The table below lists the band gap, electron affinity, surface energy and ionisation energy of 15 films that contain oxygen, which I calculated with vdW-DF-cx in SIESTA.

\begin{tabular}{lrrrrrr}
\hline
crystal & crystal structure & film & band gap (eV) & electron affinity (eV) & surface energy (J/m²) & ionisation energy (eV) \\
\hline
ZrO2(010) & P2\_1/c & 5.2 Å & 2.4 & 1.30 & 2.676 & 3.687 \\
Ta2O5(010) & Cmmm & 19.5 Å & 0.9 & 4.62 & 0.927 & 5.502 \\
Li2O(111) & antifluorite & 13.4 Å & 3.4 & 0.43 & 0.757 & 3.804 \\
Ba2SnO4(001) & I4/mmm & 19.9 Å & 2.3 & 1.20 & 0.728 & 3.521 \\
TiO2(100) & C2/m & 11.8 Å & 2.8 & 4.72 & 0.937 & 7.470 \\
SiGeO4(010) & Cmmm & 6.2 Å & 2.1 & 5.94 & 1.214 & 8.004 \\
TiSiO4(010) & Cmmm & 12.6 Å & 1.1 & 6.60 & 1.391 & 7.667 \\
SnO2(001) & rutile & 8.0 Å & 0.3 & 6.16 & 2.116 & 6.416 \\
KCaCO3F(11-20) & P-6m2 & 12.9 Å & 4.4 & 1.34 & 0.636 & 5.693 \\
GeO2(100) & P4\_32\_12 & 5.0 Å & 3.2 & 5.21 & 0.612 & 8.428 \\
ZnWO4(010) & P2/c & 11.6 Å & 3.0 & 4.23 & 0.656 & 7.236 \\
Al2CuAgO4(11-20) & P-6m2 & 4.4 Å & 1.0 & 3.77 & 1.882 & 4.782 \\
HfO2(100) & P4\_2/nmc & 5.3 Å & 2.7 & 1.95 & 2.163 & 4.610 \\
ZnO(001) & rock salt & 10.7 Å & 1.0 & 3.90 & 1.193 & 4.890 \\
MgO(001) & rock salt & 12.6 Å & 3.9 & 1.18 & 1.276 & 5.043 \\
\hline
\end{tabular}

The ionisation energy ranges from 3.521 eV for Ba2SnO4(001) to 8.428 eV for GeO2(100). On the whole, the ionisation energy is higher where the electron affinity is larger. One pair that does not fit is HfO2(100) (electron affinity 1.95 eV, ionisation energy 4.610 eV) and MgO(001) (electron affinity 1.18 eV, ionisation energy 5.043 eV). The electron affinity of HfO2(100) is larger, and still its ionisation energy is lower.